This table collects HSE06@PBE results for the band gap, electron affinity and ionisation energy of 13 films with (110) faces. I performed the calculations with GPAW. Before these calculations, I relaxed the crystal structures with a different method, PBEsol.

```
crystal	crystal structure	film	band gap (eV)	electron affinity (eV)	ionisation energy (eV)
CsI(110)	rock salt	10.8 Å	4.47	1.38	5.9
Y2Si2O7(110)	C2/m	16.1 Å	5.98	1.72	7.7
RbInS2(110)	I-42d	5.2 Å	3.66	1.92	5.6
ZrO2(110)	I4_1/amd	5.6 Å	5.82	2.10	7.9
SnC(110)	zinc blende	7.1 Å, H-capped	2.91	2.12	5.0
GaAlN2(110)	P4/mmm	8.3 Å	2.07	3.03	5.1
Mg2HgSi3N6(110)	–	10 Å, Hg at the surface	3.36	3.09	6.5
LiAgCl2(110)	P4/mmm	8.0 Å	2.86	3.13	6.0
MgS(110)	rock salt	9.2 Å	2.48	3.16	5.6
ZnCd2Te3(110)	Cmc2_1	8.8 Å	2.50	3.34	5.8
BN(110)	zinc blende	19.1 Å	4.01	3.60	7.6
CdTe(110)	–	14 Å, Te at the surface	1.96	3.67	5.6
In2Si2O7(110)	C2/m	15.6 Å	4.20	4.47	8.7
```

As a rule, though not without exceptions, the crystals with a larger band gap are also those whose ionisation energy is higher. An exception: RbInS2(110) has a larger band gap than LiAgCl2(110) (3.66 eV against 2.86 eV), yet its ionisation energy of 5.6 eV is lower than the 6.0 eV of LiAgCl2(110). I find the highest ionisation energy for In2Si2O7(110) and the lowest for SnC(110), at 8.7 eV and 5.0 eV respectively. I find a mean ionisation energy of 8.1 eV for the 3 crystals that contain oxygen, and of 5.9 eV for all others.